# Formation energy and Fermi velocity of crystals that contain iron

Below you'll find formation energy and Fermi velocity for 6 crystals that contain iron. These are calculated values. I used VASP 6.6.1 with r2SCAN+rVV10.

```
crystal          formation energy (eV/atom)  mean Fermi velocity (×10⁵ m/s)
FeS (rock salt)                       −0.35                           2.176
FePd2Pt (Pmmm)                        −0.15                           3.883
FeNi (WC type)                         0.01                           3.797
FeCoPCl (Pmm2)                         0.02                           2.449
FeCoPBr (Pmm2)                         0.08                           2.408
FeCoPI (Pmm2)                          0.10                           3.200
```

- The formation energy ranges from −0.35 eV/atom for FeS to 0.10 eV/atom for FeCoPI.
- In this set, formation energy and Fermi velocity look unrelated.
- Look at FeCoPCl 0.02 eV/atom, FeCoPBr 0.08 eV/atom, FeCoPI 0.10 eV/atom. One element goes down its group, and the formation energy goes up every time.
- Group the crystals by whether they contain phosphorus. The 3 that do have a mean formation energy of 0.07 eV/atom. The others come to −0.16 eV/atom.